## Data set: band gaps of crystals that contain zinc

We calculate the band gaps of 11 crystals that contain zinc with HSE06@PBE, running GPAW 26.7.0, and collect the results in this table. The crystal structures come from an earlier relaxation with rev-vdW-DF2. The mean atomic mass column needs only the formula of each crystal, not a calculation.

| crystal | structure | band gap (eV) | mean atomic mass (u) |
|---|---|---|---|
| ZnCd2F6 | Immm | 5.059 | 44.91 |
| ZnS | P6_222 | 2.631 | 48.72 |
| ZnSnO2 | Aem2 | 2.392 | 54.02 |
| ZnSnO2 | Pmm2 | 1.943 | 54.02 |
| ZnSn3O4 | Cm | 2.094 | 60.69 |
| ZnPb2F6 | Immm | 5.297 | 65.97 |
| ZnPb3O4 | Cm | 1.587 | 93.87 |
| Zn2SnTe3 | P3m1 | 1.083 | 105.38 |
| ZnPbSe2 | R3m | 1.241 | 107.63 |
| ZnPbTe2 | Pmn2_1 | 0.912 | 131.94 |
| ZnPb2I6 | P3m1 | 2.093 | 137.91 |

The mean atomic mass and the band gap tend to move in opposite directions: a higher mean atomic mass usually comes with a smaller band gap. ZnPb2I6 breaks the pattern relative to Zn2SnTe3. Its mean atomic mass is higher (137.91 u against 105.38 u), while its band gap is larger (2.093 eV against 1.083 eV). ZnPb2F6 has the largest band gap in the table, at 5.297 eV, and ZnPbTe2 has the smallest, at 0.912 eV.